The calculations used optB86b-vdW in VASP 6.6.1 and cover 20 films that contain cobalt. For each, the table gives the density of states near the Fermi level and work function. Before these calculations, the structures were relaxed with PBEsol, which is a different method.

```
crystal          crystal structure                    film  DOS within 0.2 eV of the Fermi level (states/eV per atom)  work function (eV)
Al3CoCu(11-20)                P3m1                   8.1 Å                                                       0.47                 4.8
MnCoRhSi(110)                    –  8 Å, Rh at the surface                                                       0.55                 4.9
CoNiSiGe(010)               Pmn2_1                  15.8 Å                                                       0.56                 4.8
LaCoSi(100)                 P4/nmm                   8.0 Å                                                       0.58                 3.2
La2Al6CoCu(100)                  –  8 Å, Co at the surface                                                       0.70                 4.0
MnCo2Si(110)                     –  8 Å, Co at the surface                                                       0.71                 5.0
LaCo2As2(101)               I4/mmm                   3.7 Å                                                       0.94                 4.7
AlFeCo2(010)                     –  8 Å, Al at the surface                                                       0.96                 4.8
FeCo(010)                        –  8 Å, Fe at the surface                                                       1.02                 5.1
MnFeCo2(010)                     –  8 Å, Mn at the surface                                                       1.04                 5.0
ZrCo2Si2(100)               I4/mmm                   5.6 Å                                                       1.06                 4.6
CoCu(11-20)                WC type                   8.6 Å                                                       1.08                 4.7
CoAg(11-20)                WC type                   9.3 Å                                                       1.22                 4.5
MnCo(110)                CsCl type                   6.0 Å                                                       1.23                 4.9
AlCoCu(110)           half-Heusler                   5.8 Å                                                       1.24                 4.9
AlCo(001)                    P2_13                   6.8 Å                                                       1.34                 4.7
FeCo2Ru(010)                     –  8 Å, Ru at the surface                                                       1.36                 5.3
Mn2Fe2Co(110)                 C2/m                  11.1 Å                                                       1.48                 4.6
CoRu(001)                     Cmcm                  11.7 Å                                                       1.48                 5.2
CoRh(11-20)                   R-3m                   7.8 Å                                                       1.56                 4.6
```

The density of states near the Fermi level is highest for CoRh(11-20) and lowest for Al3CoCu(11-20). No consistent trend connects the work function with the density of states near the Fermi level in this table.